Transverse speed of sound, Young's modulus, mean nearest-neighbour distance and elastic constant C12 in a set of crystals of two elements

This section reports calculated transverse speed of sound, Young's modulus, mean nearest-neighbour distance and elastic constant C12 for 13 crystals of two elements. All values come from PET-MAD-S 1.6 calculations carried out in UPET 0.3.1.

```
crystal   structure  transverse speed of sound (km/s)  Young's modulus (GPa)  mean nearest-neighbour distance (Å)  C12 (GPa)
TaAs2        I4/mmm                               2.9                  224.9                               2.7373      99.77
YPb2         P6/mmm                               1.0                   26.6                               3.2289      68.42
AlAs       wurtzite                               3.3                  100.1                               2.4584      46.61
CoSi2      fluorite                               3.5                  165.7                               2.2990     137.37
ZrGe      rock salt                               2.2                   91.4                               2.7322      38.99
OsS2           Pa-3                               3.8                  323.6                               2.2820      43.76
ZrZn3         Fm-3m                               1.8                   69.0                               2.7481      75.57
Ta7Nb         Im-3m                               1.4                   88.0                               2.8683     118.47
NbRh3    Cu3Au type                               3.4                  339.9                               2.7344     174.15
ThSn3    Cu3Au type                               1.5                   57.8                               3.3294      71.03
LaMg      CsCl type                               2.0                   42.1                               3.4487      29.49
SrB6          Pm-3m                               5.5                  251.5                               1.9002      20.81
TiAl3    Cu3Au type                               4.4                  162.3                               2.7993      60.67
```

At 339.9 GPa, the Young's modulus of NbRh3 exceeds that of every other entry, and at 26.6 GPa, the Young's modulus of YPb2 is below all the rest. Crystals with a higher Young's modulus tend, on the whole, to have a higher transverse speed of sound as well. Ta7Nb and LaMg illustrate an exception: the Young's modulus of Ta7Nb (88.0 GPa) is higher than that of LaMg (42.1 GPa), but the transverse speed of sound of Ta7Nb (1.4 km/s) is lower than that of LaMg (2.0 km/s). In the same way, although the Young's modulus of NbRh3 (339.9 GPa) is higher than that of TiAl3 (162.3 GPa), the transverse speed of sound of NbRh3 (3.4 km/s) is lower than that of TiAl3 (4.4 km/s).